## Gap between filled and empty levels and maximum atomic spin moment of point defects in crystals that contain nitrogen from calculation

Here I collect 8 point defects in crystals that contain nitrogen and give their gap between filled and empty levels and maximum atomic spin moment, each calculated with AM05 using SIESTA. The geometries were fixed in advance by a relaxation with r2SCAN, and these calculations used them as they were.

\begin{tabular}{lrrrr}
\hline
crystal & crystal structure & defect & gap between filled and empty levels (eV) & max. spin moment of an atom (μB) \\
\hline
Li2PNO2 & Cmc2\_1 & 12.5\% C & 0.9 & 0.653 \\
Al2GaInN4 & P-42m & N interstitial, cell of 33 atoms & 0.5 & 0.409 \\
Si2N2O & Cmc2\_1 & N vacancy, cell of 29 atoms & 0.5 & 0.336 \\
Si5GeN8 & Cc & C-doped, cell of 28 atoms & 0.4 & 0.680 \\
ScInN2 & Pmn2\_1 & C-doped, cell of 32 atoms & 0.2 & 0.551 \\
Si3Ge3N8 & P-6 & C-doped, cell of 28 atoms & 0.2 & 0.527 \\
Sr6GaN5 & P6\_3/mcm & C-doped, cell of 24 atoms & 0.2 & 0.521 \\
Al2Ga3InN6 & Pm & Ga vacancy (site 1 of 3), cell of 23 atoms & 0.0 & 0.604 \\
\hline
\end{tabular}

Knowing the maximum atomic spin moment of a crystal in this table tells me little about its gap between filled and empty levels.